We calculated the density, mean nearest-neighbour distance and formation energy of 13 crystals that contain magnesium. The method was r2SCAN+SOC, and the program was the unnamed code. The results fill the table below. The mean atomic mass is simply worked out from the chemical formula, not from the calculations.

| crystal | structure | mean atomic mass (u) | density (g/cm³) | mean nearest-neighbour distance (Å) | formation energy (eV/atom) |
|---|---|---|---|---|---|
| MgAuSn | half-Heusler | 113 | 8.524 | 2.78 | −0.4972 |
| Mg2PtSn | P6_3/mmc | 91 | 7.746 | 2.71 | −0.5873 |
| Mg2Pt | I4/mcm | 81 | 7.210 | 2.71 | −0.7187 |
| MgCuSn | half-Heusler | 69 | 5.821 | 2.67 | −0.1888 |
| MgZnTe2 | P-31m | 86 | 5.698 | 2.92 | −0.5777 |
| MgZnSn | half-Heusler | 69 | 5.344 | 2.76 | −0.1230 |
| Mg5ZnTe6 | P-31m | 79 | 5.082 | 2.94 | −0.8498 |
| MgCu2SiSe4 | I-42m | 62 | 4.689 | 2.37 | −0.6383 |
| Y3Mg2In | P-3m1 | 72 | 4.403 | 3.22 | −0.3402 |
| MgZnSi2Sb2As2 | C2 | 67 | 4.389 | 2.48 | −0.1688 |
| Mg2InN | R-3m | 44 | 4.351 | 2.40 | −0.5668 |
| MgZrSeC | P3m1 | 52 | 3.881 | 2.21 | −0.3680 |
| MgSi2GeN4 | I-4 | 26 | 3.807 | 1.87 | −0.7191 |

As a rule, the mean nearest-neighbour distance goes up with the mean atomic mass. It is a tendency, not a law. Not every crystal fits. Mg2PtSn has a higher mean atomic mass than Y3Mg2In, 91 u against 72 u. Yet its mean nearest-neighbour distance is smaller, 2.71 Å against 3.22 Å. Y3Mg2In has the largest mean nearest-neighbour distance in the table, at 3.22 Å. MgSi2GeN4 has the smallest, at 1.87 Å.